Maximum gap near the Fermi level, distance to the site's neighbours and change in volume per atom of point defects in crystals that contain zinc

The following table gives the maximum gap near the Fermi level, distance to the site's neighbours and change in volume per atom of 13 point defects in crystals that contain zinc, as calculated with PBEsol in Quantum ESPRESSO.

| crystal | crystal structure | defect | max. gap near the Fermi level (eV) | mean distance to neighbours (Å) | change in volume (%) |
|---|---|---|---|---|---|
| ZnWO4 | F-43m | 12.5% V | 3.963 | 1.70 | -1.0 |
| ZnCdC2O6 | R-3 | 25% Ga | 2.360 | 1.77 | 4.9 |
| ZnBe3O4 | I-42m | Al-doped, +0.5% biaxial strain in the (001) plane, cell of 40 atoms | 3.974 | 1.78 | 2.8 |
| ZnAl2O4 | spinel | 25% Si | 2.954 | 1.81 | 1.7 |
| MgZn2CdO4 | Pm | 12.5% In | 0.602 | 2.07 | 2.4 |
| MgZnO2 | R-3m | Ga-doped, cell of 28 atoms | 2.344 | 2.08 | 1.8 |
| BaZnSO | Cmcm | 12.5% In | 1.737 | 2.12 | 2.0 |
| ZnSnO3 | R3c | Au-doped, cell of 40 atoms | 0.819 | 2.18 | 1.7 |
| ScZnInO4 | R3m | F-doped, cell of 28 atoms | 1.763 | 2.24 | 2.0 |
| ZnSnP2 | I-42d | Ag-doped, cell of 32 atoms | 0.546 | 2.43 | -1.4 |
| ZnO | zinc blende | 25% Cl | 0.382 | 2.46 | 18.8 |
| Zn3HgTe4 | Amm2 | 12.5% Sb | 0.273 | 2.63 | -0.9 |
| ZnCdSe2 | P3m1 | 12.5% Cl | 0.475 | 2.66 | 2.6 |

On the whole, the distance to the site's neighbours decreased as the maximum gap near the Fermi level increased, so that crystals with a larger maximum gap near the Fermi level mostly had a smaller distance to the site's neighbours. An exception to this tendency was F-doped ScZnInO4: its maximum gap near the Fermi level was larger than that of MgZn2CdO4 with 12.5% In (1.763 eV against 0.602 eV), yet its distance to the site's neighbours was larger (2.24 Å against 2.07 Å). The 10 crystals that contain oxygen had a mean distance to the site's neighbours of 2.02 Å, against 2.57 Å for the others. Of the crystals in the table, ZnCdSe2 with 12.5% Cl had the largest distance to the site's neighbours, at 2.66 Å, and ZnWO4 with 12.5% V the smallest, at 1.70 Å.